# Results for crystals of space group P3m1: mean nearest-neighbour distance, density and formation energy

I've put the mean nearest-neighbour distance, density and formation energy of 8 crystals of space group P3m1 into the table below. The figures come from PBE calculations run in VASP. The mean atomic mass isn't a calculated result, of course: it follows directly from the formula.

```json
[
  {"crystal": "ZrTiNbN3", "mean nearest-neighbour distance (Å)": 2.20, "density (g/cm³)": 6.94, "mean atomic mass (u)": 46, "formation energy (eV/atom)": -1.443},
  {"crystal": "Al3CoAg", "mean nearest-neighbour distance (Å)": 2.49, "density (g/cm³)": 5.27, "mean atomic mass (u)": 50, "formation energy (eV/atom)": -0.284},
  {"crystal": "Hf3W3CN5", "mean nearest-neighbour distance (Å)": 2.20, "density (g/cm³)": 14.65, "mean atomic mass (u)": 97, "formation energy (eV/atom)": -0.740},
  {"crystal": "ScZr3GaIn", "mean nearest-neighbour distance (Å)": 2.90, "density (g/cm³)": 6.47, "mean atomic mass (u)": 84, "formation energy (eV/atom)": -0.316},
  {"crystal": "AlGa3P4", "mean nearest-neighbour distance (Å)": 2.38, "density (g/cm³)": 3.58, "mean atomic mass (u)": 45, "formation energy (eV/atom)": -0.465},
  {"crystal": "BSbP2", "mean nearest-neighbour distance (Å)": 2.17, "density (g/cm³)": 4.12, "mean atomic mass (u)": 49, "formation energy (eV/atom)": 0.218},
  {"crystal": "Ta3Nb3C4", "mean nearest-neighbour distance (Å)": 2.20, "density (g/cm³)": 11.15, "mean atomic mass (u)": 87, "formation energy (eV/atom)": -0.624},
  {"crystal": "W3MoB8", "mean nearest-neighbour distance (Å)": 1.94, "density (g/cm³)": 10.99, "mean atomic mass (u)": 61, "formation energy (eV/atom)": -0.361}
]
```

Of all the crystals here, Hf3W3CN5 has the highest density (14.65 g/cm³) and AlGa3P4 the lowest (3.58 g/cm³). There is a general tendency for the density to be higher where the mean atomic mass is higher. Al3CoAg goes against this: its mean atomic mass is higher than that of ZrTiNbN3 (50 u against 46 u), yet its density is lower (5.27 g/cm³ against 6.94 g/cm³). The lower density of Al3CoAg despite its heavier atoms comes down to volume. Each atom occupies 15.61 Å³, while in ZrTiNbN3 the figure is 10.92 Å³.